The formation energy and mean nearest-neighbour distance in this table were calculated for 15 crystals of space group P-6m2 with PBE+D3(BJ). The calculations were run in GPAW. Whether each of these crystals can actually be made is not decided by such calculations, and some exist only on paper.

```
crystal,formation energy (eV/atom),mean nearest-neighbour distance (Å)
InB2As3,0.3978,2.170
AgGaS2,-0.1499,2.368
TaMoBr2N2,-0.0839,2.372
TaW3S8,-1.0084,2.422
TaNbMo2S8,-1.0860,2.433
Ta2NbMoS8,-1.1290,2.451
HfTaW2S8,-1.0951,2.457
VW3Se4S4,-0.7624,2.457
TaMo2SnS8,-0.7983,2.465
PtMoSe4,-0.2578,2.545
GaTlTeSe,-0.2351,2.650
TaMoTe2Se2,-0.4406,2.665
TaSnSe4,-0.4256,2.673
TaSbP2I2,-0.1958,2.776
SrMgSi,-0.2710,2.895
```

The mean nearest-neighbour distance is largest for SrMgSi and smallest for InB2As3, with values of 2.895 Å and 2.170 Å. No clear connection between the mean nearest-neighbour distance and the formation energy can be seen among these crystals.